Mean nearest-neighbour distance and density for a set of crystals of space group Cmmm

For 9 crystals of space group Cmmm, the mean nearest-neighbour distance and density were calculated with PET-OMAD-S, using UPET 0.3.1, and the results are collected in the following table. The column of mean atomic masses was derived from the formulas, not from the calculations.

| crystal | mean atomic mass (u) | mean nearest-neighbour distance (Å) | density (g/cm³) |
|---|---|---|---|
| TaV | 115.95 | 2.64 | 12.463 |
| Cu3Rh | 73.39 | 2.56 | 10.155 |
| NbAg | 100.39 | 2.70 | 9.851 |
| W3N8 | 60.33 | 1.95 | 8.319 |
| Te | 127.60 | 3.15 | 6.807 |
| SrLaCuO4 | 50.58 | 2.08 | 6.426 |
| W2S3O3 | 63.98 | 2.06 | 5.690 |
| TiNbSi2 | 49.24 | 2.56 | 5.461 |
| V2O5 | 25.98 | 1.80 | 3.829 |

- A tendency can be seen in the table: where the mean nearest-neighbour distance is larger, the mean atomic mass is usually higher too.
- The trend does not hold for TiNbSi2 and W2S3O3: although TiNbSi2 has the larger mean nearest-neighbour distance of the two (2.56 Å against 2.06 Å), its mean atomic mass of 49.24 u is lower than the 63.98 u of W2S3O3.
- Of the crystals listed, Te has the largest mean nearest-neighbour distance (3.15 Å), while V2O5 has the smallest mean nearest-neighbour distance (1.80 Å).